Calculated static permittivity and effective electron mass of crystals that contain hydrogen

The table lists the static permittivity and effective electron mass of 16 crystals that contain hydrogen, calculated with PBEsol in VASP.

| crystal | static relative permittivity | electron mass (mₑ) |
|---|---|---|
| InHO2 (Pmn2_1) | 13 | 0.232 |
| CdGeH2O4 (Pm) | 16 | 0.251 |
| LiH (rock salt) | 14 | 0.271 |
| GaHO2 (Pnma) | 12 | 0.293 |
| YInH6O6 (P-6) | 13 | 0.371 |
| Cs4H3F (Pm-3m) | 11 | 0.422 |
| NaLiH2 (P4/mmm) | 74 | 0.446 |
| Cs3RbH4 (Pm-3m) | 11 | 0.471 |
| ZnH2SO5 (P-1) | 8 | 0.487 |
| K3CdH5 (I4/mcm) | 9 | 0.569 |
| KNaPdH4 (I-4m2) | 10 | 0.615 |
| Mg4H3F5 (Imm2) | 7 | 0.637 |
| Li3AlH6 (R-3) | 9 | 0.640 |
| CsPTeH2O3 (Cm) | 6 | 0.674 |
| Ca2OsH6 (Fm-3m) | 11 | 0.691 |
| Li2HF (C2/m) | 10 | 0.700 |

There is a general trend in the table. When the static permittivity is higher, the effective electron mass is in most cases smaller. An exception can be seen in Ca2OsH6 and ZnH2SO5. With a static permittivity of 11 against 8, Ca2OsH6 has the higher static permittivity, and still its effective electron mass is larger: 0.691 mₑ against 0.487 mₑ for ZnH2SO5. Another case is Li2HF against Mg4H3F5. With 10, Li2HF has a higher static permittivity than Mg4H3F5, which has 7. Even so, the effective electron mass of Li2HF, 0.700 mₑ, is larger than that of Mg4H3F5, 0.637 mₑ.